**Comparing density of states near the Fermi level, maximum atomic spin moment and outward shift of the neighbours across point defects in crystals that contain palladium**

The following table covers 8 point defects in crystals that contain palladium. It shows their calculated density of states near the Fermi level, maximum atomic spin moment and outward shift of the neighbours, obtained with PBEsol in the unnamed code.

| crystal | crystal structure | defect | DOS within 0.4 eV of the Fermi level (states/eV per atom) | max. spin moment of an atom (μB) | mean outward shift of neighbours (Å) |
|---|---|---|---|---|---|
| Fe2CoNi4Pd | Pmmm | Ni-on-Fe antisite, cell of 32 atoms | 0.91 | 2.8 | 0.00 |
| FePd3 | Cu3Au type | Fe-on-Pd antisite, cell of 32 atoms | 0.94 | 3.3 | -0.03 |
| Fe6Co3Ni2Pd | Cmmm | Co vacancy (next to 8 Fe, 3 Ni and 1 Pd), cell of 23 atoms | 1.04 | 2.7 | -0.02 |
| Fe4CoNi2Pd | Amm2 | Fe-on-Pd antisite, cell of 32 atoms | 1.08 | 2.7 | -0.04 |
| Fe6PdPt | P4/mmm | Pd-on-Fe antisite (site 2 of 2), cell of 32 atoms | 1.11 | 2.7 | 0.03 |
| Fe12PdPt3 | I4/mmm | Pt vacancy (site 1 of 2), cell of 31 atoms | 1.17 | 2.7 | -0.07 |
| CoNi9Pd2 | P4/mmm | Pd vacancy, cell of 47 atoms | 1.43 | 1.9 | -0.07 |
| NiPd | C2/m | Pd vacancy (next to 10 Ni and 2 Pd), cell of 23 atoms | 1.46 | 0.9 | -0.05 |

For most crystals here, the density of states near the Fermi level and the outward shift of the neighbours change in opposite directions. A higher density of states near the Fermi level usually comes with a smaller outward shift of the neighbours. The Pd-on-Fe antisite in Fe6PdPt and the Fe-on-Pd antisite in FePd3 go against this tendency. The Pd-on-Fe antisite in Fe6PdPt has the higher density of states near the Fermi level of the two (1.11 states/eV per atom and 0.94 states/eV per atom), but its outward shift of the neighbours of 0.03 Å is larger than that of the Fe-on-Pd antisite in FePd3, which is -0.03 Å.